For 11 crystals of three elements, the volume per atom and formation energy listed in the table are results of calculations carried out with CP2K 2026.2 at the rev-vdW-DF2 level. The mean atomic mass given in the table is not a calculated result but follows directly from the chemical formula.

| crystal | structure | mean atomic mass (u) | volume per atom (Å³) | formation energy (eV/atom) |
|---|---|---|---|---|
| GeH3F | P2_1/c | 19 | 12.988 | -0.535 |
| TiMoSi4 | F222 | 43 | 13.929 | -0.437 |
| Sc3InC | Pm-3m | 52 | 18.572 | -0.750 |
| Nb3SnS8 | P-4m2 | 54 | 19.994 | -0.700 |
| B3Sb2As | Imm2 | 58 | 17.024 | 0.323 |
| ZrTaS4 | P2/m | 67 | 20.365 | -1.520 |
| TaSiAs | P4/nmm | 95 | 16.326 | -0.483 |
| W2TeS3 | Imm2 | 99 | 20.377 | -0.743 |
| BiSeI | Pnma | 138 | 34.169 | -0.566 |
| La3PbTe4 | Pm-3m | 142 | 34.814 | -1.258 |
| InPt2As | Pmn2_1 | 145 | 18.483 | -0.314 |

The data suggest that the formation energy is generally lower in crystals whose volume per atom is larger. A counterexample is provided by B3Sb2As, whose volume per atom is larger than that of GeH3F (17.024 Å³ against 12.988 Å³) while its formation energy is higher (0.323 eV/atom against -0.535 eV/atom).

Likewise, BiSeI has a larger volume per atom than Sc3InC, with 34.169 Å³ against 18.572 Å³, but its formation energy of -0.566 eV/atom is nonetheless higher than that of Sc3InC, which is -0.750 eV/atom. The comparison of ZrTaS4 and W2TeS3 is instructive: their volumes per atom, 20.365 Å³ and 20.377 Å³, nearly coincide, yet their formation energies of -1.520 eV/atom and -0.743 eV/atom are clearly apart. The highest formation energy in the set belongs to B3Sb2As (0.323 eV/atom), and the lowest to ZrTaS4 (-1.520 eV/atom). For the 3 crystals that contain arsenic, the mean formation energy comes to -0.158 eV/atom, and for the remaining crystals to -0.814 eV/atom.